### Calculated bulk modulus, volume per atom and elastic constant C33 of crystals that contain silver

Below are the bulk modulus, volume per atom and elastic constant C33 of 13 crystals that contain silver, obtained from MACE-MPA-0 calculations in MACE.

```json
[
  {"crystal": "ErCoAgB2 (I-4m2)", "bulk modulus (GPa)": 137.63, "volume per atom (Å³)": 12.5, "C33 (GPa)": 225.75},
  {"crystal": "InAg5PO6 (P312)", "bulk modulus (GPa)": 130.64, "volume per atom (Å³)": 13.2, "C33 (GPa)": 220.31},
  {"crystal": "NaLu2AgO4 (I-4m2)", "bulk modulus (GPa)": 115.96, "volume per atom (Å³)": 13.5, "C33 (GPa)": 130.18},
  {"crystal": "AlCoAg (I4mm)", "bulk modulus (GPa)": 118.74, "volume per atom (Å³)": 14.1, "C33 (GPa)": 147.27},
  {"crystal": "AgMo (WC type)", "bulk modulus (GPa)": 152.22, "volume per atom (Å³)": 16.5, "C33 (GPa)": 260.57},
  {"crystal": "InNi2Ag (P-6m2)", "bulk modulus (GPa)": 95.28, "volume per atom (Å³)": 16.7, "C33 (GPa)": 176.89},
  {"crystal": "Ta2Ag (CdI2 type)", "bulk modulus (GPa)": 128.06, "volume per atom (Å³)": 17.9, "C33 (GPa)": 277.44},
  {"crystal": "AgAu (P4/mmm)", "bulk modulus (GPa)": 103.07, "volume per atom (Å³)": 18.0, "C33 (GPa)": 124.25},
  {"crystal": "Na3Ag3I2O2 (P-4m2)", "bulk modulus (GPa)": 42.17, "volume per atom (Å³)": 20.5, "C33 (GPa)": 62.87},
  {"crystal": "CuAg2Bi (P3m1)", "bulk modulus (GPa)": 60.90, "volume per atom (Å³)": 20.8, "C33 (GPa)": 82.72},
  {"crystal": "In4CuAg (I422)", "bulk modulus (GPa)": 53.70, "volume per atom (Å³)": 21.8, "C33 (GPa)": 75.47},
  {"crystal": "Y4CdAgHg2 (R-3m)", "bulk modulus (GPa)": 60.99, "volume per atom (Å³)": 25.6, "C33 (GPa)": 110.42},
  {"crystal": "AlAgPbTe4 (I-4)", "bulk modulus (GPa)": 20.39, "volume per atom (Å³)": 35.6, "C33 (GPa)": 31.59}
]
```

Crystals with a higher elastic constant C33 tend to have a higher bulk modulus as well. One departure from this trend concerns InNi2Ag and NaLu2AgO4. Although the elastic constant C33 of InNi2Ag is higher (176.89 GPa versus 130.18 GPa), its bulk modulus is lower (95.28 GPa versus 115.96 GPa). The same irregularity appears for Ta2Ag relative to ErCoAgB2: a higher elastic constant C33 of 277.44 GPa, compared with 225.75 GPa, goes with a lower bulk modulus of 128.06 GPa, compared with 137.63 GPa. No crystal in the table exceeds AgMo in bulk modulus, at 152.22 GPa, and none falls below AlAgPbTe4, at 20.39 GPa. Some of the crystals considered exist only on paper, and calculations of this kind cannot show whether all of them can be made.